# Computed change in volume per atom and distance to the site's neighbours of tellurium-doped crystals

Below are 12 tellurium-doped crystals with their change in volume per atom and distance to the site's neighbours. Each value was calculated in SevenNet with SevenNet-l3i5+D3(BJ).

| crystal | crystal structure | defect | change in volume (%) | mean distance to neighbours (Å) |
|---|---|---|---|---|
| Cu3PS4 | Pmn2_1 | Te-doped, cell of 32 atoms | 2.54 | 2.50 |
| NiIBr | R3m | Te-doped, cell of 24 atoms | −1.32 | 2.58 |
| GaInAsP | R3m | Te-doped, cell of 32 atoms | 1.67 | 2.67 |
| WMoSe2S2 | P-6m2 | Te-doped, cell of 24 atoms | 1.40 | 2.71 |
| WSeS | P-6m2 | Te-doped, cell of 48 atoms | 0.79 | 2.71 |
| GaIn3Se3S | P3m1 | Te-doped, cell of 32 atoms | 2.15 | 2.82 |
| GaIn3Se4 | P3m1 | Te-doped, cell of 32 atoms | 1.40 | 2.82 |
| Li3Bi | Fm-3m | Te-doped, cell of 32 atoms | 0.06 | 2.86 |
| GaIn7Sb7As | Cm | Te-doped, cell of 32 atoms | 0.23 | 2.92 |
| LuScBr2O2 | P4mm | Te-doped, cell of 24 atoms | 0.87 | 3.26 |
| K4NaCl5 | R-3m | Te-doped, cell of 30 atoms | 3.25 | 3.34 |
| BaIF | P4/nmm | Te-doped, cell of 24 atoms | 0.08 | 4.02 |

Knowing the change in volume per atom of a crystal here does not help predict its distance to the site's neighbours. The largest distance to the site's neighbours belongs to Te-doped BaIF (4.02 Å). The smallest distance to the site's neighbours belongs to Te-doped Cu3PS4 (2.50 Å).